The table lists the density, formation energy and volume per atom of 10 crystals that contain nickel, calculated with MACE-MPA-0 in MACE 0.3.16.

```
crystal	structure	density (g/cm³)	formation energy (eV/atom)	volume per atom (Å³)
AlNiRu	P3m1	7.989	-0.2027	12.94
Ni3Sb	P6_3/mmc	9.556	-0.1344	12.94
Hf2Al3Ni	R-3m	8.385	-0.5394	16.39
NiPdPt2Si2	P-4m2	11.344	-0.6368	14.92
Ni3Sn2Sb2	C2/m	8.344	-0.2068	18.68
Ni2Cu3AgSn2	R3m	9.163	0.0507	14.80
GaNi3	Cu3Au type	8.890	-0.2913	11.48
MgNi2Sn	Heusler	7.380	-0.2781	14.65
Ni4Ag2Au3Sn3	P-3m1	11.798	-0.0516	16.39
CoNiRuGe6	P3m1	7.514	-0.1338	16.07
```

Within this set, the formation energy and the density vary largely independently of each other. Among the 4 crystals that contain tin, the formation energy averages -0.1215 eV/atom. Among the remaining crystals it averages -0.3231 eV/atom. Ni3Sb and CoNiRuGe6 have almost the same formation energy (-0.1344 eV/atom and -0.1338 eV/atom) but clearly different values of density (9.556 g/cm³ and 7.514 g/cm³). The formation energy ranges from -0.6368 eV/atom for NiPdPt2Si2 to 0.0507 eV/atom for Ni2Cu3AgSn2. It should be borne in mind that such calculations do not establish whether all of these crystals can be made. Some are only on paper.